## Calculated minimum optical phonon frequency, bulk modulus and Drude plasma energy for crystals that contain platinum

Below are 14 crystals that contain platinum with their minimum optical phonon frequency, bulk modulus and Drude plasma energy. All values were calculated with PBEsol using VASP.

| crystal | structure | min. optical phonon at Γ (cm⁻¹) | bulk modulus (GPa) | Drude plasma energy (eV) |
|---|---|---|---|---|
| CuPt | P4/mmm | 168.1 | 225.7 | 6.8 |
| PtMo3 | Cu3Au type | 146.3 | 289.9 | 7.9 |
| Cu3Pt | Cu3Au type | 143.8 | 196.9 | 6.6 |
| PtIr | P4/mmm | 141.5 | 337.7 | 8.6 |
| Li2InPt | F-43m | 136.7 | 81.7 | 7.1 |
| LiGa2Pt | Heusler | 136.0 | 118.9 | 7.1 |
| LiCd2Pt | Heusler | 128.3 | 100.2 | 7.6 |
| Al2CoPt | P4/mmm | 126.9 | 194.2 | 5.9 |
| VPt3 | Cu3Au type | 114.3 | 275.2 | 4.5 |
| NiPt2Re | P4/mmm | 96.9 | 308.0 | 6.1 |
| AgPtMo2 | Pmm2 | 88.7 | 250.6 | 4.5 |
| MgGa3Pt | I4mm | 86.7 | 86.3 | 6.3 |
| MgTiPt2 | P4/mmm | 78.7 | 159.4 | 5.0 |
| PdPtTe4 | P-3m1 | 41.7 | 67.4 | 5.3 |

On the whole, the Drude plasma energy rises with the minimum optical phonon frequency. Compare Cu3Pt with LiCd2Pt: the minimum optical phonon frequency is 143.8 cm⁻¹ against 128.3 cm⁻¹, so higher for Cu3Pt, while the Drude plasma energy of Cu3Pt is lower, 6.6 eV against 7.6 eV. Similarly, CuPt has a higher minimum optical phonon frequency than PtIr, at 168.1 cm⁻¹ compared with 141.5 cm⁻¹, while its Drude plasma energy is lower, at 6.8 eV compared with 8.6 eV. Of all the entries, CuPt has the highest minimum optical phonon frequency, at 168.1 cm⁻¹. The lowest minimum optical phonon frequency, 41.7 cm⁻¹, is found for PdPtTe4. Compare LiCd2Pt and Al2CoPt: close in minimum optical phonon frequency (128.3 cm⁻¹, 126.9 cm⁻¹), they are well apart in Drude plasma energy (7.6 eV, 5.9 eV).